For each of 10 point defects in crystals that contain gallium, we calculated the outward shift of the neighbours and gap between filled and empty levels with rVV10, using the unnamed code, and the results are collected in the table below.

| crystal | crystal structure | defect | mean outward shift of neighbours (Å) | gap between filled and empty levels (eV) |
|---|---|---|---|---|
| Al3Ga5Se4S4 | P3m1 | Al-on-Ga antisite (site 2 of 5), cell of 48 atoms | -0.01 | 0.8 |
| AlGa7Se5S3 | P3m1 | S-on-Se antisite (site 5 of 5), cell of 48 atoms | -0.06 | 0.7 |
| AlGa2Te3 | C2/m | Te vacancy (next to 3 Ga), cell of 35 atoms | -0.17 | 0.6 |
| Ga8Se5S3 | P3m1 | Se-on-S antisite (site 1 of 3), cell of 48 atoms | 0.06 | 0.5 |
| GaInSeS | P-6m2 | S vacancy, cell of 31 atoms | -0.24 | 0.3 |
| GaIn3Se4 | Cm | Se vacancy (site 1 of 4), +1% biaxial strain in the (10-10) plane, cell of 31 atoms | 0.27 | 0.1 |
| Ga3TlGe4Te4 | Cm | Ga vacancy (site 3 of 3), cell of 23 atoms | -0.28 | 0.0 |
| GaIn3Se3S | P3m1 | In vacancy (next to 1 In and 3 Se), cell of 31 atoms | 0.03 | 0.0 |
| Li3AlGa2Se3S3 | Cm | Li vacancy (site 2 of 2), cell of 35 atoms | 0.04 | 0.0 |
| Ga4TeSe3 | P3m1 | Ga vacancy (site 4 of 4), cell of 31 atoms | -0.27 | 0.0 |

The mean gap between filled and empty levels is 0.5 eV for the 4 crystals that contain aluminium and 0.1 eV for all other crystals in the table. The outward shift of the neighbours and the gap between filled and empty levels seem to vary independently in this set of crystals, with no clear pattern linking them.